Calculated volume per atom and Poisson's ratio for crystals that contain indium

Below, the volume per atom and Poisson's ratio of 14 crystals that contain indium are shown. These values were obtained from PET-OMat-S calculations in UPET.

```
crystal            volume per atom (Å³)  Poisson's ratio
GaIn2SbAs2 (Imm2)                  29.7           0.2663
Al4InN5 (R-3m)                      9.3           0.2122
LuGaIn2O6 (P-6m2)                  13.2           0.3355
AlIn2P3 (P3m1)                     24.5           0.2710
InNiCu2 (P4/mmm)                   13.8           0.3446
Sc3In2N5 (I4/mmm)                  12.1           0.2358
Ga5InP6 (P3m1)                     21.8           0.2438
Y3AlInN5 (R3m)                     13.1           0.3062
AlGaInSb3 (Cc)                     32.1           0.2683
K2InCoF6 (Fm-3m)                   16.3           0.3262
AlIn2AsP2 (I-4m2)                  25.3           0.2744
In8As5P3 (Amm2)                    28.4           0.2714
ScInC3N6 (Cm)                      12.0           0.2399
AlIn3P4 (P-43m)                    24.9           0.2762
```

At the top of the range in Poisson's ratio stands InNiCu2, with 0.3446. At the bottom stands Al4InN5, with 0.2122. Between Poisson's ratio and volume per atom, no clear connection appears in this table. Averaged over the 4 crystals that contain nitrogen, the Poisson's ratio is 0.2485. Averaged over the others, it is 0.2878.